In this table you will find 7 crystals that contain iron. I computed their mean nearest-neighbour distance and maximum atomic spin moment with AM05, running SIESTA 5.4.2. The mean atomic mass in the table is not a result of the calculations. It follows directly from the formula.

```
crystal,mean atomic mass (u),mean nearest-neighbour distance (Å),max. spin moment of an atom (μB)
FePO3 (R3m),27.0,1.726,3.69
NaFeO2 (C2/m),27.7,2.098,3.60
LiFe2CuO6 (R32),27.8,1.864,1.94
SrFeNO2 (P4/mmm),37.9,2.030,1.96
K2FeCuCl6 (P4/mmm),41.0,2.581,3.58
MnFe2 (Fmmm),55.5,2.390,2.10
MnFe4Co3 (P4/mmm),56.9,2.413,2.67
```

At one end of the range in mean nearest-neighbour distance stands K2FeCuCl6 with 2.581 Å, at the other FePO3 with 1.726 Å. If I compare two crystals from the table, the one with the larger mean nearest-neighbour distance more often than not has the higher mean atomic mass. I would point to NaFeO2 and LiFe2CuO6 as a case that goes against this. Although NaFeO2 has the larger mean nearest-neighbour distance (2.098 Å, compared with 1.864 Å), its mean atomic mass (27.7 u) is lower than that of LiFe2CuO6 (27.8 u).